I've put the density, formation energy and volume per atom of 10 crystals that contain lead into the table below. The figures come from MACE-MPA-0 calculations run in MACE. Just to be clear, the mean atomic masses are not computed results but are simply derived from the formulae.

| crystal | density (g/cm³) | formation energy (eV/atom) | volume per atom (Å³) | mean atomic mass (u) |
|---|---|---|---|---|
| AgSnPb (Fmmm) | 9.4 | 0.015 | 25.6 | 144.6 |
| Pb5TeSe2S2 (R-3m) | 7.7 | -0.523 | 30.0 | 138.6 |
| Pb2SO (Pmma) | 8.6 | -0.671 | 22.3 | 115.6 |
| Cs3RbPb4Br12 (Pm) | 4.7 | -1.470 | 40.2 | 113.6 |
| Sn2Pb4Bi2O13 (Imm2) | 8.5 | -1.369 | 15.8 | 80.6 |
| Ag6PbO5 (I4mm) | 7.7 | -0.302 | 16.8 | 77.9 |
| ZrHfSnPb3O9 (Pm) | 8.7 | -2.288 | 14.7 | 76.9 |
| ZnCuPb2O4 (P4/mmm) | 7.7 | -0.985 | 16.3 | 75.9 |
| PbTiO3 (Imma) | 8.0 | -2.435 | 12.6 | 60.6 |
| BaTi2PbO6 (I4mm) | 6.3 | -2.854 | 14.2 | 53.6 |

There is a general tendency for the volume per atom to be larger where the mean atomic mass is higher. AgSnPb has a higher mean atomic mass than Cs3RbPb4Br12 (144.6 u against 113.6 u), but its volume per atom, 25.6 Å³, is smaller than that of Cs3RbPb4Br12, 40.2 Å³.

The volume per atom is largest for Cs3RbPb4Br12, at 40.2 Å³, and smallest for PbTiO3, at 12.6 Å³. Averaged over the 7 crystals that contain oxygen, the volume per atom is 16.1 Å³. For the others it is 31.9 Å³.